This memo reports the maximum atomic spin moment and density of states near the Fermi level of 12 point defects in crystals that contain iron. All values were calculated with PBEsol using VASP.

| crystal | crystal structure | defect | max. spin moment of an atom (μB) | DOS within 0.4 eV of the Fermi level (states/eV per atom) |
|---|---|---|---|---|
| FeSe | NiAs type | 6.25% As | 1.78 | 1.04 |
| Fe | bcc | 6.25% Mn | 2.32 | 0.98 |
| FeNi2Pd | P4/mmm | Ni-on-Fe antisite, cell of 32 atoms | 3.00 | 0.98 |
| Fe3P | I-4 | P-on-Fe antisite (next to 12 Fe and 2 P), cell of 32 atoms | 2.12 | 0.96 |
| FePt3 | P4/mmm | Co-doped, cell of 32 atoms | 3.23 | 0.95 |
| Fe5Ni3Pt2 | P4/mmm | 10% Ru | 2.79 | 0.89 |
| MnFeNi5Pt | P4/mmm | 10% Li | 3.32 | 0.85 |
| Fe2Co3Cu3 | P-4m2 | 16.7% Ni | 2.66 | 0.83 |
| FeNi | P4/mmm | Ni-on-Fe antisite, cell of 32 atoms | 2.63 | 0.82 |
| FeCoNiPt | Pmmm | 25% Cu | 2.88 | 0.81 |
| FeCoB2 | Amm2 | Mn-doped, cell of 24 atoms | 1.39 | 0.73 |
| FeP | Pnma | Fe vacancy, cell of 31 atoms | 0.61 | 0.48 |

The maximum atomic spin moment and the density of states near the Fermi level of these crystals do not appear to be related in any clear way. Of the crystals in the table, FeSe with 6.25% As has the highest density of states near the Fermi level, at 1.04 states/eV per atom, and the Fe vacancy in FeP has the lowest, at 0.48 states/eV per atom.